Films that contain iron: mean nearest-neighbour distance, net spin moment per atom and surface energy

The mean nearest-neighbour distance, net spin moment per atom and surface energy of 6 films that contain iron were calculated with PBE in Quantum ESPRESSO 7.5, and the results are collected in the following table.

```
crystal,crystal structure,film,mean nearest-neighbour distance (Å),net moment per atom (μB),surface energy (J/m²)
AlFeF5(100),Immm,7.2 Å,1.820,0.571,0.542
Fe3Pt(111),Cu3Au type,8.6 Å,2.616,2.223,1.919
FeNi(110),P4/mmm,7.1 Å,2.478,1.747,2.378
Fe2CoNi(110),P4/mmm,4.1 Å,2.379,2.068,1.912
Fe2Co2NiPt(110),P4/mmm,8.2 Å,2.421,1.738,1.927
FeCl2(100),rutile,11.9 Å,2.368,1.333,-0.003
```

Among these crystals, Fe3Pt(111) has the largest net spin moment per atom (2.223 μB) and AlFeF5(100) the smallest net spin moment per atom (0.571 μB). A larger net spin moment per atom is, for most entries, accompanied by a larger mean nearest-neighbour distance. Fe2CoNi(110) and FeNi(110) run counter to this tendency. With 2.068 μB, Fe2CoNi(110) has a larger net spin moment per atom than FeNi(110) with 1.747 μB, but a smaller mean nearest-neighbour distance: 2.379 Å compared with 2.478 Å.